# Point defects in crystals that contain indium compared by defect formation energy and maximum gap near the Fermi level

The table lists defect formation energy and maximum gap near the Fermi level for 8 point defects in crystals that contain indium. All values were calculated with LDA in VASP.

| crystal | crystal structure | defect | defect formation energy (eV) | max. gap near the Fermi level (eV) |
|---|---|---|---|---|
| AlGa2InO6 | R3 | In vacancy, cell of 39 atoms | 8.70 | 3.0 |
| GaInP2 | P3m1 | In interstitial, cell of 33 atoms | 2.67 | 0.5 |
| AlInO3 | R32 | H interstitial, cell of 41 atoms | 1.80 | 2.5 |
| AlGa2In2As5 | Cm | Al-on-Ga antisite (site 2 of 2), cell of 30 atoms | −0.31 | 0.4 |
| Al2GaInN4 | P-42m | N interstitial, cell of 33 atoms | 3.59 | 0.6 |
| AlIn6P7 | I-4m2 | P vacancy (site 3 of 4), cell of 27 atoms | 3.00 | 0.3 |
| Al3InN4 | Pm-3m | O interstitial, cell of 33 atoms | −0.70 | 2.2 |
| InSb | zinc blende | Sb interstitial, cell of 33 atoms | 2.47 | 0.2 |

Knowing the defect formation energy of a crystal here says little about its maximum gap near the Fermi level. The defect energies are for neutral defects. Atoms are exchanged with the pure elements.